### Computed gap between filled and empty levels and outward shift of the neighbours of point defects in crystals that contain arsenic

For 6 point defects in crystals that contain arsenic, the table gives the gap between filled and empty levels and outward shift of the neighbours. The values come from calculations with r2SCAN, carried out in GPAW.

```
crystal   crystal structure                                             defect  gap between filled and empty levels (eV)  mean outward shift of neighbours (Å)
GaB2As3                Imm2                As-on-Ga antisite, cell of 30 atoms                                      0.27                                 0.131
B3AsP2                 Pmm2          B vacancy (site 3 of 4), cell of 23 atoms                                      0.00                                 0.038
AlGa5As6                 Pm         Ga vacancy (site 1 of 5), cell of 23 atoms                                      0.00                                -0.121
Al3SbAs2               P3m1        Al vacancy (next to 4 As), cell of 23 atoms                                      0.00                                -0.084
Al2GaAs3               P3m1  As-on-Al antisite (site 2 of 2), cell of 24 atoms                                      0.06                                 0.135
AlAs               wurtzite                As-on-Al antisite, cell of 36 atoms                                      0.92                                 0.135
```

Where the outward shift of the neighbours is larger, the gap between filled and empty levels is usually larger too. Compare the As-on-Al antisite in Al2GaAs3 with the As-on-Ga antisite in GaB2As3. The outward shift of the neighbours is 0.135 Å for the As-on-Al antisite in Al2GaAs3 and 0.131 Å for the As-on-Ga antisite in GaB2As3. The gap between filled and empty levels, however, is 0.06 eV for the As-on-Al antisite in Al2GaAs3 and 0.27 eV for the As-on-Ga antisite in GaB2As3, so it is smaller for the As-on-Al antisite in Al2GaAs3.